## Calculated effective electron mass, band gap and mean nearest-neighbour distance for sheets that contain zinc

Here are 7 sheets that contain zinc with their effective electron mass, band gap and mean nearest-neighbour distance, calculated with r2SCAN using VASP 6.6.1.

| crystal | electron mass (mₑ) | band gap (eV) | mean nearest-neighbour distance (Å) |
|---|---|---|---|
| ZnSnTe2 | 0.32 | 1.23 | 2.7196 |
| ZnPbCl6 | 1.79 | 2.12 | 2.4783 |
| ZnSnS2 | 0.55 | 1.97 | 2.4231 |
| Zn3SiPb2Cl18 | 1.83 | 1.85 | 2.3993 |
| ZnSiCl6 | 2.63 | 4.41 | 2.2519 |
| ZnSn3O4 | 0.84 | 2.94 | 2.0857 |
| ZnMoTeO6 | 1.01 | 3.38 | 1.8511 |

Where the mean nearest-neighbour distance is larger, the band gap tends to be smaller. Compare ZnPbCl6 with Zn3SiPb2Cl18. The mean nearest-neighbour distance of ZnPbCl6 is larger (2.4783 Å against 2.3993 Å), and still its band gap of 2.12 eV is larger than that of Zn3SiPb2Cl18, which is 1.85 eV. In terms of band gap, the range runs from 1.23 eV for ZnSnTe2 up to 4.41 eV for ZnSiCl6.